Data on crystals of space group P6_3mc: volume per atom and basal-plane lattice thermal conductivity at 300 K

This table collects calculated volume per atom and basal-plane lattice thermal conductivity at 300 K for 8 crystals of space group P6_3mc, obtained with r2SCAN as implemented in VASP.

```
crystal  volume per atom (Å³)  basal-plane lattice thermal conductivity at 300 K (W/(m K))
LiCdSb                   24.6                                                            2
SiC                      10.3                                                          433
LiZnSb                   20.2                                                            2
CaAlAsO                  18.6                                                           11
CaAlPO                   17.5                                                           15
CaAlBiO                  22.6                                                            3
CaAlSbO                  21.7                                                            4
LiBeSb                   17.0                                                            9
```

For CaAlPO 15 W/(m K), CaAlAsO 11 W/(m K), CaAlSbO 4 W/(m K), CaAlBiO 3 W/(m K), which differ only in one element taken down a group, the basal-plane lattice thermal conductivity at 300 K drops at each step. In general, a higher basal-plane lattice thermal conductivity at 300 K goes with a smaller volume per atom in this table, though not in every case. This does not hold for CaAlBiO and LiZnSb. The basal-plane lattice thermal conductivity at 300 K of CaAlBiO is higher (3 W/(m K) against 2 W/(m K)), while its volume per atom is larger (22.6 Å³ against 20.2 Å³).